SIESTA 5.4.2 calculations at the PW91 level were carried out for 12 crystals of three elements, and the resulting degree of spin polarisation near the Fermi level and formation energy are tabulated below. The mean atomic mass is not a result of the calculations but follows directly from the formula.

| crystal | structure | degree of spin polarisation (%) | mean atomic mass (u) | formation energy (eV/atom) |
|---|---|---|---|---|
| MnInO3 | P6_3/mmc | 85 | 43.55 | −1.7144 |
| MgCuO2 | R-3m | 100 | 29.96 | −1.5773 |
| VPF | Cmmm | 56 | 33.64 | −1.2809 |
| Ba2CuS3 | P-6 | 30 | 72.40 | −1.2332 |
| Ba2CuSe3 | P-6 | 11 | 95.85 | −1.1266 |
| TaCrN2 | Imm2 | 68 | 65.24 | −1.0336 |
| La2MnGa6 | Fm-3m | 2 | 83.46 | −0.5513 |
| Al2CoRh | C2/m | 26 | 53.95 | −0.4660 |
| Mn2PI | P-6m2 | 21 | 66.94 | −0.1607 |
| Nb2AlCo | F-43m | 41 | 67.93 | 0.0201 |
| Fe2TeSe | P-3m1 | 50 | 79.57 | 0.0871 |
| Co3Cu3Sn2 | R-3m | 47 | 75.61 | 0.1903 |

The highest degree of spin polarisation near the Fermi level in the table is found for MgCuO2 (100 %), the lowest for La2MnGa6 (2 %). The degree of spin polarisation near the Fermi level is mostly lower where the mean atomic mass is higher. An exception is formed by Fe2TeSe and Al2CoRh: the mean atomic mass of Fe2TeSe (79.57 u) is higher than that of Al2CoRh (53.95 u), yet its degree of spin polarisation near the Fermi level (50 %) is higher than that of Al2CoRh (26 %).